Using VASP 6.6.1 at the PBEsol level, we obtain the mean nearest-neighbour distance and formation energy for 11 crystals of space group Amm2. The table below summarizes them. The mean atomic mass does not come from the calculations. It follows directly from the formula.

```
crystal,mean atomic mass (u),mean nearest-neighbour distance (Å),formation energy (eV/atom)
In5Ag3Sn3Sb,114.63,2.86,0.017
InAgSe2,95.16,2.58,-0.301
Ti2TaNi3Ge3,74.52,2.45,-0.629
AlGa2BN4,29.16,1.74,-0.796
Cu4Hg2GeSnS8,68.95,2.32,-0.328
Ga3BP3N,40.86,1.98,-0.318
Li8TiSnO8,19.45,1.91,-2.196
YAlGaN3,37.94,2.06,-0.847
ZnCdW4O10,67.07,1.93,-1.563
MnCr3Ga2,58.40,2.42,-0.099
La2InSi,105.18,2.96,-0.595
```

In5Ag3Sn3Sb shows the highest formation energy in the table (0.017 eV/atom), while Li8TiSnO8 shows the lowest (-2.196 eV/atom). Crystals with a larger mean nearest-neighbour distance mostly have a higher formation energy as well. One exception concerns La2InSi and MnCr3Ga2: La2InSi has the larger mean nearest-neighbour distance, 2.96 Å compared with 2.42 Å, but its formation energy, -0.595 eV/atom, is lower than the -0.099 eV/atom of MnCr3Ga2.